This table gives calculated values, not measured ones: the band gap, ionisation energy and electron affinity of 6 films with (0001) faces, obtained with PBE in GPAW 26.7.0. A relaxation with PBEsol precedes these calculations and supplies the crystal structures.

| crystal | crystal structure | film | band gap (eV) | ionisation energy (eV) | electron affinity (eV) |
|---|---|---|---|---|---|
| C(0001) | P6_3/mmc | 14.6 Å, H-capped | 2.3 | 3.144 | 0.831 |
| Mg2Pt3O8(0001) | R-3m | 4.8 Å | 1.6 | 4.498 | 2.869 |
| AlGaO3(0001) | R-3 | 4.4 Å | 2.8 | 5.854 | 3.014 |
| Ge(0001) | P6_3/mmc | 6.6 Å, H-capped | 0.8 | 4.491 | 3.697 |
| Si3N4(0001) | – | 7 Å, N at the surface | 1.8 | 5.565 | 3.728 |
| SnO2(0001) | P3_221 | 10.4 Å | 1.8 | 7.296 | 5.511 |

In general, the electron affinity rises with the ionisation energy, although not in every case. Counter to this tendency, the electron affinity of Mg2Pt3O8(0001) (2.869 eV) is smaller than that of Ge(0001) (3.697 eV), even though the ionisation energy of Mg2Pt3O8(0001) is higher (4.498 eV vs 4.491 eV). C(0001) marks the lower end of the ionisation energy values with 3.144 eV, and SnO2(0001) the upper end with 7.296 eV.